Results for crystals of three elements: volume per atom and density

optB88-vdW calculations in VASP give the volume per atom and density shown below for 19 crystals of three elements. The mean atomic mass is not a calculated result but follows from the formula.

```
crystal   structure  volume per atom (Å³)  mean atomic mass (u)  density (g/cm³)
GaAlN2         R-3m                  9.03                    31            5.735
TaVC2          R-3m                 10.22                    64           10.393
NbMoN2        P-6m2                 10.67                    54            8.438
FeCo4Ni        P3m1                 10.87                    58            8.917
ZrVC2          R-3m                 10.96                    42            6.292
TiWC           P3m1                 12.60                    81           10.710
AgNO2          Imm2                 13.43                    38            4.757
HfAlNi2     Heusler                 14.03                    81            9.555
CoNiS3          R-3                 14.65                    43            4.847
ZrTiSi4        F222                 15.73                    42            4.423
AuPd2Sn      P4/mmm                 17.31                   132           12.677
NaLiCl2      P4/mmm                 19.54                    25            2.142
Na3LiCl4      Pm-3m                 20.75                    27            2.178
HfTiS4        P-3m1                 20.91                    59            4.693
Ca3GaO        Pm-3m                 21.55                    41            3.173
ZnPtSn2       P-3m1                 21.88                   124            9.448
LiGaSe2       P-4m2                 23.41                    59            4.160
BiSeS          C2/m                 26.31                   107            6.733
SnBiBr         P3m1                 34.62                   136            6.517
```

AuPd2Sn shows the highest density here (12.677 g/cm³), while NaLiCl2 shows the lowest (2.142 g/cm³). Broadly, a crystal with a higher mean atomic mass also has a higher density. One case against the tendency is SnBiBr versus TaVC2: mean atomic mass 136 u against 64 u, but density 6.517 g/cm³ against 10.393 g/cm³, so the density of SnBiBr is lower. The volume per atom explains why SnBiBr is less dense than TaVC2 despite its heavier atoms: 34.62 Å³ for SnBiBr against 10.22 Å³ for TaVC2. Although FeCo4Ni and HfTiS4 nearly match in mean atomic mass (58 u against 59 u), their densities are clearly apart, 8.917 g/cm³ against 4.693 g/cm³.